Sheets that contain selenium: energy above the bulk, band gap and mean nearest-neighbour distance

For 9 sheets that contain selenium we calculated the energy above the bulk, band gap and mean nearest-neighbour distance with PBE+D3, using SIESTA, and collected the results in the table below.

```
crystal	form	energy above the bulk (J/m²)	band gap (eV)	mean nearest-neighbour distance (Å)
Sn4Se3S5	2 layers	0.38	0.92	2.656
LiSbSe2	2 layers	0.60	0.00	2.721
Ga2In2Se3S	2 layers	0.31	1.07	2.557
Sb2TeSeS	2 layers	0.52	0.30	2.900
Bi2Sb2Te3Se3	2 layers	0.43	0.41	2.942
BiSbTe2Se	single layer	0.47	0.85	3.015
Sb4SeS5	single layer	0.34	0.71	2.743
GaSe	2 layers	0.34	1.38	2.481
BiSb3Te3Se3	2 layers	0.39	0.38	2.918
```

Of the crystals listed, LiSbSe2 has the highest energy above the bulk (0.60 J/m²) and Ga2In2Se3S the lowest (0.31 J/m²). The band gap and the energy above the bulk mostly move in opposite directions: a larger band gap usually comes with a lower energy above the bulk. Compare BiSbTe2Se with BiSb3Te3Se3. Although BiSbTe2Se has the larger band gap (0.85 eV, against 0.38 eV), its energy above the bulk of 0.47 J/m² is higher than the 0.39 J/m² of BiSb3Te3Se3.